# Computed minimum direct gaps of selected crystals of space group C2

The minimum direct gaps of 8 crystals of space group C2 were obtained from mBJ calculations performed with VASP and are collected in the table. The geometries used were obtained from a preceding relaxation with PBE. Unlike the other quantities, the mean atomic mass follows from the composition alone and was not obtained from the calculations.

<table>
<tr><th>crystal</th><th>minimum direct gap (eV)</th><th>mean atomic mass (u)</th></tr>
<tr><td>Al2Cu2TeSe3</td><td>1.56</td><td>68.20</td></tr>
<tr><td>SnSiO4</td><td>4.60</td><td>35.13</td></tr>
<tr><td>Ti2GeO6</td><td>4.65</td><td>29.37</td></tr>
<tr><td>GeCO4</td><td>4.95</td><td>24.77</td></tr>
<tr><td>ScInSi2O7</td><td>5.57</td><td>29.81</td></tr>
<tr><td>ScGaSi2O7</td><td>5.86</td><td>25.71</td></tr>
<tr><td>LuScSi2O7</td><td>6.06</td><td>35.28</td></tr>
<tr><td>HfSi3O8</td><td>8.10</td><td>32.56</td></tr>
</table>

No clear relation between the mean atomic mass and the minimum direct gap is apparent in this table. For the 5 entries that contain silicon, the minimum direct gap averages 6.04 eV. The remaining entries average 3.72 eV. The largest minimum direct gap in the table is found for HfSi3O8 (8.10 eV), and the smallest for Al2Cu2TeSe3 (1.56 eV). Calculations of this kind do not establish that every crystal listed can be made. Some of them exist only on paper.